**Calculated mean nearest-neighbour distance and surface energy for films with (11-20) faces**

This table covers 10 films with (11-20) faces. For each, the mean nearest-neighbour distance and surface energy were computed with MACE-MPA-0. MACE was used.

```
crystal          crystal structure    film  mean nearest-neighbour distance (Å)  surface energy (J/m²)
Y2In(11-20)               P6_3/mmc  10.6 Å                                 3.24                  0.991
GeSnTeSe(11-20)                R3m   6.4 Å                                 2.68                  0.340
In2SbP(11-20)                  R3m   6.6 Å                                 2.62                  0.399
In2TlP3(11-20)                P3m1   8.4 Å                                 2.55                  0.476
GaInAs2(11-20)                P3m1   4.2 Å                                 2.49                  0.401
La2O3(11-20)                 P-3m1   5.9 Å                                 2.31                  1.078
HfBe2(11-20)                P6/mmm   5.7 Å                                 2.30                  2.143
ZrNbN2(11-20)                P-6m2   9.2 Å                                 2.16                  2.011
ScAlN2(11-20)                 P3m1  10.0 Å                                 1.91                  1.361
Ga3AlN4(11-20)                P3m1   7.9 Å                                 1.89                  1.689
```

At the top of the range in surface energy stands HfBe2(11-20), with 2.143 J/m². At the bottom stands GeSnTeSe(11-20), with 0.340 J/m². A tendency is seen between surface energy and mean nearest-neighbour distance. Where the surface energy is higher, the mean nearest-neighbour distance is mostly smaller. One exception is Y2In(11-20) compared with In2SbP(11-20): Y2In(11-20) has the higher surface energy of the two (0.991 J/m² against 0.399 J/m²), yet its mean nearest-neighbour distance is larger (3.24 Å against 2.62 Å). The crystals that contain indium number 4. A mean surface energy of 0.567 J/m² is found for them, against 1.437 J/m² for the rest.